# Point defects in crystals that contain oxygen: maximum shift of a host atom, defect formation energy, outward shift of the neighbours and maximum atomic spin moment

Here are 7 point defects in crystals that contain oxygen. We calculated their maximum shift of a host atom, defect formation energy, outward shift of the neighbours and maximum atomic spin moment with PBEsol, using Quantum ESPRESSO.

| crystal | crystal structure | defect | max. shift of a host atom (Å) | defect formation energy (eV) | mean outward shift of neighbours (Å) | max. spin moment of an atom (μB) |
|---|---|---|---|---|---|---|
| Ba3TiFe2O9 | P-3m1 | Fe vacancy (site 3 of 3), cell of 29 atoms | 0.15 | 4.18 | 0.136 | 2.084 |
| Na6S2ClO8F | Fm-3m | S vacancy, cell of 35 atoms | 0.22 | 14.31 | −0.220 | 1.331 |
| FeOF | Pmn2_1 | F vacancy, cell of 23 atoms | 0.22 | 3.85 | 0.137 | 3.288 |
| Ba2CuClO2 | R-3m | Cu vacancy, cell of 23 atoms | 0.30 | 1.92 | 0.298 | 0.155 |
| BAsO4 | I-4 | B-on-As antisite, cell of 30 atoms | 0.34 | 0.52 | −0.281 | 0.315 |
| MgSiO3 | R3c | Si vacancy, cell of 39 atoms | 0.28 | 13.53 | 0.194 | 0.369 |
| Si2GeO6 | C2 | Si vacancy, cell of 35 atoms | 0.47 | 15.82 | −0.089 | 0.775 |

Put the maximum atomic spin moment next to the maximum shift of a host atom. Mostly, when one goes up, the other goes down. But look at the Si vacancy in Si2GeO6 and the Cu vacancy in Ba2CuClO2. The Si vacancy in Si2GeO6 has the larger maximum atomic spin moment, 0.775 μB against 0.155 μB. Yet its maximum shift of a host atom is larger: 0.47 Å against 0.30 Å. The maximum atomic spin moment runs from 0.155 μB for the Cu vacancy in Ba2CuClO2 up to 3.288 μB for the F vacancy in FeOF. The defects are neutral. Their energies are for atoms exchanged with the pure elements.